# Formation energy, lattice parameter a and net spin moment per atom outside the frozen 4f shells computed for crystals of space group I-43d that contain bismuth

This table lists the formation energy, lattice parameter a and net spin moment per atom outside the frozen 4f shells of 6 crystals of space group I-43d that contain bismuth, calculated with PBE in VASP.

| crystal | formation energy (eV/atom) | a (Å) | net moment per atom, without frozen 4f (μB) |
|---|---|---|---|
| Tm3Co3Bi4 | -0.313 | 9.66 | 0.235 |
| Er3Co3Bi4 | -0.324 | 9.67 | 0.245 |
| Nd3Co3Bi4 | -0.367 | 9.89 | 0.338 |
| Tb3Ni3Bi4 | -0.561 | 9.72 | 0.000 |
| Pr3Ni3Bi4 | -0.586 | 9.91 | 0.000 |
| Nd3Ni3Bi4 | -0.587 | 9.87 | 0.000 |

A larger net spin moment per atom outside the frozen 4f shells goes, for most of the crystals, with a higher formation energy. Nd3Co3Bi4 and Tm3Co3Bi4 run against the tendency: with a net spin moment per atom outside the frozen 4f shells of 0.338 μB against 0.235 μB, Nd3Co3Bi4 has the larger net spin moment per atom outside the frozen 4f shells, whereas its formation energy, -0.367 eV/atom against -0.313 eV/atom, is lower. For the 3 crystals that contain nickel, the net spin moment per atom outside the frozen 4f shells averages 0.000 μB. The other crystals average 0.273 μB.